Crystals of three elements: calculated band gaps

We calculated band gaps for 11 crystals of three elements. The method was ωB97X, and the program was VASP 6.6.1. The crystal structures were relaxed beforehand with r2SCAN. The formula of each crystal fixes its mean atomic mass. The calculations play no part in it.

```
crystal     structure  band gap (eV)  mean atomic mass (u)
HfTi3O8          C222            8.8                 37.51
GaInN2         Pmc2_1            6.1                 53.14
Al2CO           I-42d            7.7                 20.49
ScNbO4           P2/c           10.3                 33.64
LiZnP    half-Heusler            6.3                 34.43
Zn3HgS4         P-43m            6.9                 65.62
ZnHg3S4         P-43m            5.2                 99.42
NbAlO4           P2/c            9.9                 30.65
ZnHgS2          P-4m2            5.9                 82.52
NbGaO4           P2/c            9.8                 37.77
GaAgO2           R-3m            7.0                 52.40
```

Of all entries, ScNbO4 has the largest band gap (10.3 eV). ZnHg3S4 has the smallest (5.2 eV). As a tendency, a higher mean atomic mass goes with a smaller band gap.

One exception involves ScNbO4 and Al2CO. Of the two, ScNbO4 has the higher mean atomic mass, 33.64 u to 20.49 u. Its band gap, at 10.3 eV, is larger than the 7.7 eV of Al2CO. NbGaO4 and LiZnP are another exception. NbGaO4 has the higher mean atomic mass, at 37.77 u against 34.43 u. Yet its band gap is larger, at 9.8 eV against 6.3 eV. For the 3 crystals that contain niobium, the mean band gap is 10.0 eV. For the rest it is 6.7 eV.